**Calculated mean nearest-neighbour distance and density for a set of crystals of three elements**

Gathered in the table are 16 crystals of three elements, together with their mean nearest-neighbour distance and density as calculated with VASP using MS2. Only the mean atomic mass is independent of the calculations, being determined by the formula alone.

```
crystal          structure  mean nearest-neighbour distance (Å)  mean atomic mass (u)  density (g/cm³)
Si2GeC               P-4m2                                 2.07                  35.2            3.919
Al3InSb4             P-43m                                 2.70                  85.4            4.635
Y3ScO                Pm-3m                                 2.63                  65.5            4.736
Sc3SnC               Pm-3m                                 2.45                  53.1            4.749
CsCdI3    cubic perovskite                                 3.23                 125.2            4.917
InAlSb2                R3m                                 2.71                  96.3            5.020
In2SbAs                 Cm                                 2.69                 106.6            5.639
Ag4Br3Cl             Pm-3m                                 2.85                  88.3            6.322
BaCrO3    cubic perovskite                                 2.12                  47.5            6.607
HfTi5N6               P2/m                                 2.12                  41.8            7.056
Al3WN4               P-6m2                                 2.04                  40.1            7.500
AgBiTe2             P4/mmm                                 3.06                 143.0            8.300
ZrHfO4               P-4m2                                 2.06                  55.6            8.341
CuPd5Sn6             P-3m1                                 2.69                 109.0            9.357
Hf2SeN                Pmm2                                 2.42                 112.5           12.121
W5MoN6               P-6m2                                 2.18                  91.6           14.963
```

In most of these crystals a larger mean nearest-neighbour distance is matched by a higher mean atomic mass, although this holds as a tendency rather than a rule. One departure from the trend concerns Al3InSb4 and Hf2SeN. Although the mean nearest-neighbour distance of Al3InSb4 is larger, at 2.70 Å compared with 2.42 Å, its mean atomic mass is lower, 85.4 u against 112.5 u.

Sc3SnC and Hf2SeN have nearly the same mean nearest-neighbour distance, 2.45 Å and 2.42 Å, but clearly different mean atomic masses, 53.1 u and 112.5 u. At one end of the range of mean nearest-neighbour distances stands CsCdI3 with 3.23 Å, at the other Al3WN4 with 2.04 Å.